**Calculated shear modulus, Poisson's ratio and bulk modulus for crystals that contain mercury**

The table below lists shear modulus, Poisson's ratio and bulk modulus for 11 crystals that contain mercury. These are calculated values, obtained with MACE-MPA-0 using MACE 0.3.16. Keep in mind that these results say nothing about whether each crystal can be made. Some of them exist only on paper.

```
crystal       structure  shear modulus (GPa)  Poisson's ratio  bulk modulus (GPa)
HgO         zinc blende                 5.23            0.469                  82
Cd2HgO3            R-3m                17.80            0.409                  92
Fe2HgS4          spinel                21.40            0.391                  91
HgS           rock salt                20.24            0.366                  69
Hg6TeSe2S3         P3m1                13.51            0.352                  41
TaHg3        Cu3Au type                38.38            0.349                 114
Mg3HgTe2S2         P3m1                14.53            0.339                  40
CdHg2Te3           P3m1                13.53            0.332                  36
Zn2HgSeS2          P3m1                20.55            0.332                  54
Y4GaAgHg2          R-3m                24.57            0.326                  62
ZnCdHgTe3            Cm                14.98            0.323                  37
```

The Poisson's ratio is highest for HgO, with 0.469, and lowest for ZnCdHgTe3, with 0.323. If you compare bulk moduli and Poisson's ratios, the crystals with the higher bulk moduli mostly also have the higher Poisson's ratios. The trend does not hold everywhere. TaHg3 has a higher bulk modulus than HgO (114 GPa vs. 82 GPa), and still its Poisson's ratio (0.349) is lower than that of HgO (0.469). Averaged over the 4 entries that contain tellurium, the Poisson's ratio is 0.337, compared with 0.377 for the remaining ones.